Below are the elastic constant C44, lattice parameter a and elastic constant C13 of 14 crystals of the CdI2 type, all calculated with PET-OMat-S using UPET.

```
crystal	C44 (GPa)	a (Å)	C13 (GPa)
PdTe2	27.22	4.1168	35.19
VFe2	27.81	2.5130	85.16
Al2Au	58.87	3.0900	82.95
Al2Cd	5.20	2.9394	53.33
Ag2O	41.81	3.1872	95.66
Ta2Ag	30.58	4.8682	92.18
Al2Co	47.23	2.7858	52.01
Nb2Ge	46.25	3.3264	107.70
Nb2C	61.97	3.1431	128.21
Ag2Cl	8.77	3.3912	51.48
TaRe2	122.95	4.4512	194.47
NiRu2	109.29	2.6587	119.85
VCo2	32.47	2.5342	120.91
Ni2Rh	96.63	2.6010	114.77
```

I see no clear connection between the elastic constant C13 and the lattice parameter a of these crystals. The lattice parameter a is largest for Ta2Ag (4.8682 Å) and smallest for VFe2 (2.5130 Å).